# Crystals of space group P-3m1 compared by density of states near the Fermi level and formation energy

For 8 crystals of space group P-3m1, the table gives the density of states near the Fermi level and formation energy that PBE calculations in Quantum ESPRESSO 7.5 yield.

| crystal | DOS within 0.2 eV of the Fermi level (states/eV per atom) | formation energy (eV/atom) |
|---|---|---|
| FeNi5 | 1.37 | -0.0104 |
| Ti2MoN3 | 0.53 | -1.2130 |
| NiAuSn2 | 0.48 | -0.2185 |
| NiAuSb2 | 0.45 | -0.1486 |
| LiAgSn2 | 0.38 | -0.0953 |
| Zr2RuN3 | 0.35 | -1.0336 |
| CuAu2 | 0.29 | -0.0089 |
| SrSi2Sn2 | 0.26 | -0.1118 |

The data give no clear link between the formation energy and the density of states near the Fermi level. The formation energy ranges from -1.2130 eV/atom for Ti2MoN3 to -0.0089 eV/atom for CuAu2.